What you see in the table are the volume per atom and density of 7 crystals that contain calcium, calculated with AM05 using ABINIT. We didn't compute the mean atomic mass. It is set by the formula of each crystal.

```
crystal  structure  mean atomic mass (u)  volume per atom (Å³)  density (g/cm³)
Ca2TeSe        R3m                    72                 39.04             3.05
Ca3PbO       Pm-3m                    69                 22.30             5.12
Ca3BiN       Pm-3m                    69                 22.89             4.98
Ca3SnO       Pm-3m                    51                 21.93             3.86
SrCaO2      P4/mmm                    40                 15.40             4.31
SrCaO2        R-3m                    40                 15.25             4.35
CaH2      fluorite                    14                 13.07             1.78
```

The volume per atom spans from 13.07 Å³ for CaH2 up to 39.04 Å³ for Ca2TeSe. If you sort by volume per atom, the mean atomic mass tends to climb along with it. It is a tendency, not a strict rule.